For 8 crystals that contain oxygen, we worked out the transverse speed of sound, elastic constant C12 and minimum direct gap. The method was BLYP, and the program was SIESTA 5.4.2. The table shows the values.

\begin{tabular}{lrrr}
\hline
crystal & transverse speed of sound (km/s) & C12 (GPa) & minimum direct gap (eV) \\
\hline
WO3 (P4/nmm) & 3.514 & 178 & 0.45 \\
WO3 (P6/mmm) & 4.203 & 82 & 1.23 \\
KTaO3 (cubic perovskite) & 4.237 & 69 & 2.69 \\
NaTaO3 (cubic perovskite) & 4.110 & 71 & 2.97 \\
LaGa2BiO6 (R3) & 2.705 & 101 & 2.96 \\
ScGa2BiO6 (R3) & 2.652 & 106 & 2.74 \\
TiSiO4 (F-43m) & 3.739 & 95 & 4.15 \\
TaAgO3 (cubic perovskite) & 3.242 & 99 & 2.19 \\
\hline
\end{tabular}

WO3 (P4/nmm) has the highest elastic constant C12 in the table, at 178 GPa. KTaO3 has the lowest elastic constant C12, at 69 GPa. The transverse speed of sound and the elastic constant C12 tend to move in opposite directions. A crystal with a higher transverse speed of sound usually has a lower elastic constant C12.

WO3 (P4/nmm) does not fit the trend when compared with LaGa2BiO6. It has the higher transverse speed of sound of the two (3.514 km/s and 2.705 km/s). However, its elastic constant C12 is higher (178 GPa and 101 GPa). Taking only the 3 crystals that contain tantalum, the mean elastic constant C12 is 80 GPa. Taking all the others, it is 112 GPa.